PBEsol calculations in VASP 6.6.1 give the birefringence and volume per atom of the 8 crystals that contain oxygen listed here.

| crystal | structure | birefringence, extraordinary less ordinary index | volume per atom (Å³) |
|---|---|---|---|
| BeO | zinc blende | 0.000 | 6.877 |
| MgTi2CdO6 | R3 | −0.138 | 10.801 |
| LuVO4 | I4_1/a | −0.123 | 11.239 |
| Sr2NbGaO6 | Fm-3m | 0.000 | 12.222 |
| Sc3BiO6 | R3 | −0.066 | 12.529 |
| BaSrTiSnO6 | I-4 | 0.007 | 12.988 |
| K2SrTa2O7 | I4/mmm | −0.142 | 14.306 |
| Na3VO4 | I-42m | −0.003 | 14.847 |

Sorting by birefringence leaves the volume per atom without any clear pattern.